**Data for films that contain gallium: electron affinity, minimum direct gap and ionisation energy**

Calculations with PBE+D4 in CP2K 2026.2 were performed for 6 films that contain gallium, and the resulting electron affinity, minimum direct gap and ionisation energy are collected in the table below. The structures used here were obtained beforehand by relaxation with PBE.

```
crystal            crystal structure    film  electron affinity (eV)  minimum direct gap (eV)  ionisation energy (eV)
CsRbGa2S4(100)                    C2   7.1 Å                    1.73                      2.8                     4.5
AlGaPN(11-20)                    R3m   8.7 Å                    4.40                      0.4                     4.7
AlGa3SbAs3(11-20)               P3m1   8.3 Å                    3.78                      1.4                     4.9
Al4GaP5(11-20)                   R3m   5.8 Å                    5.29                      0.5                     5.7
Ga2O3(100)                      C2/m  18.2 Å                    5.16                      2.0                     7.1
AlGaO3(001)                     C2/m  16.8 Å                    5.75                      1.6                     7.1
```

As a rule, the crystals with the larger electron affinity are also those with the higher ionisation energy. This does not hold for AlGaPN(11-20) and AlGa3SbAs3(11-20). The electron affinity of AlGaPN(11-20) is larger (4.40 eV against 3.78 eV), but its ionisation energy is lower (4.7 eV against 4.9 eV).